The table holds calculated mean nearest-neighbour distance, density and band gap for 13 crystals that contain tellurium. The method was HSE06, and the program was the unnamed code. The mean atomic mass is not a calculated result. It follows from the formula.

| crystal | mean atomic mass (u) | mean nearest-neighbour distance (Å) | density (g/cm³) | band gap (eV) |
|---|---|---|---|---|
| Mg3BeTe4 (P-43m) | 74.0 | 2.60 | 4.0 | 3.26 |
| Pb2TeSe (Pmmn) | 155.2 | 3.11 | 8.1 | 0.88 |
| TeSe3 (R-3c) | 91.1 | 2.81 | 6.3 | 0.00 |
| Ca2GaAgTe4 (I-42m) | 96.0 | 2.78 | 4.2 | 2.09 |
| CaTe (NiAs type) | 83.8 | 3.20 | 4.2 | 2.46 |
| Sc2TeS2 (Immm) | 56.3 | 2.63 | 3.7 | 1.62 |
| Mg2Cd3Te5 (I-4m2) | 102.4 | 2.82 | 4.9 | 2.13 |
| TeO2 (P4_12_12) | 53.2 | 1.87 | 5.7 | 4.16 |
| SrMnTeO6 (P312) | 40.7 | 1.97 | 5.0 | 4.02 |
| Mg4TeSe3 (Pm-3m) | 57.7 | 2.80 | 4.4 | 2.01 |
| GaTe (rock salt) | 98.7 | 2.93 | 6.5 | 0.00 |
| Mg5ZnTe6 (P-31m) | 79.4 | 2.94 | 5.1 | 0.52 |
| AlAgTe2 (P3m1) | 97.5 | 2.76 | 6.0 | 0.54 |

As a rule, the mean nearest-neighbour distance is larger in the crystals whose mean atomic mass is higher. The rule is not strict. The trend fails for Mg2Cd3Te5 and CaTe. Their mean atomic mass values are 102.4 u and 83.8 u. Their mean nearest-neighbour distance values are 2.82 Å and 3.20 Å. The mean nearest-neighbour distance of Mg2Cd3Te5 is smaller, although its mean atomic mass is higher. The mean nearest-neighbour distance ranges from 1.87 Å for TeO2 to 3.20 Å for CaTe.